# Computed bulk modulus and elastic constant C13 for crystals of space group P-6m2

This table collects calculated bulk modulus and elastic constant C13 for 17 crystals of space group P-6m2, obtained with PET-OMat-S in UPET.

| crystal | bulk modulus (GPa) | C13 (GPa) |
|---|---|---|
| Sr3BiP | 25 | 10 |
| MgZrHg6 | 59 | 44 |
| NaScNi4Si2 | 66 | 19 |
| SiGe | 73 | 27 |
| FeNiTeSe | 73 | 56 |
| Lu2NiSi3 | 99 | 66 |
| Cr3Fe3Pb2 | 101 | 53 |
| Ti6GaPb | 112 | 73 |
| Ni2SeS | 119 | 96 |
| La2AlGaNi8 | 125 | 82 |
| Co3Ni2Cu3 | 150 | 78 |
| Co3NiCu3Ag | 153 | 94 |
| Y2MnFeO6 | 156 | 123 |
| MgCo6Si3Ge3 | 165 | 92 |
| Ag4Pt3Ir | 168 | 98 |
| TaCr5N6 | 349 | 183 |
| W5Mo2N7 | 355 | 258 |

Most crystals with a higher bulk modulus also show a higher elastic constant C13. An exception appears when Co3Ni2Cu3 is compared with Ni2SeS. With a bulk modulus of 150 GPa against 119 GPa, Co3Ni2Cu3 has the higher bulk modulus, while its elastic constant C13 (78 GPa) is lower than that of Ni2SeS (96 GPa). W5Mo2N7 has the highest bulk modulus in the set, 355 GPa, while Sr3BiP has the lowest bulk modulus, 25 GPa.